Listed here are 17 crystals with the cubic perovskite structure together with their density and lattice parameter a, which were obtained from rev-vdW-DF2 calculations in CP2K.

| crystal | density (g/cm³) | a (Å) |
|---|---|---|
| HfPbO3 | 10.24 | 4.127 |
| BaTaO3 | 8.84 | 4.098 |
| SnPbO3 | 8.73 | 4.144 |
| PbTiO3 | 8.10 | 3.961 |
| SrTaO3 | 8.03 | 4.030 |
| SrHfO3 | 7.52 | 4.109 |
| KTaO3 | 7.03 | 3.986 |
| BaSnO3 | 6.80 | 4.204 |
| BaGeO3 | 6.71 | 3.997 |
| SrGeO3 | 5.98 | 3.867 |
| BaTiO3 | 5.96 | 4.021 |
| SrTiO3 | 5.03 | 3.927 |
| CaGeO3 | 4.90 | 3.790 |
| KNbO3 | 4.59 | 4.023 |
| CsGeI3 | 4.58 | 5.966 |
| CsGeBr3 | 4.30 | 5.561 |
| CsGeCl3 | 3.49 | 5.294 |

Within this set, the density does not follow the lattice parameter a in any obvious way.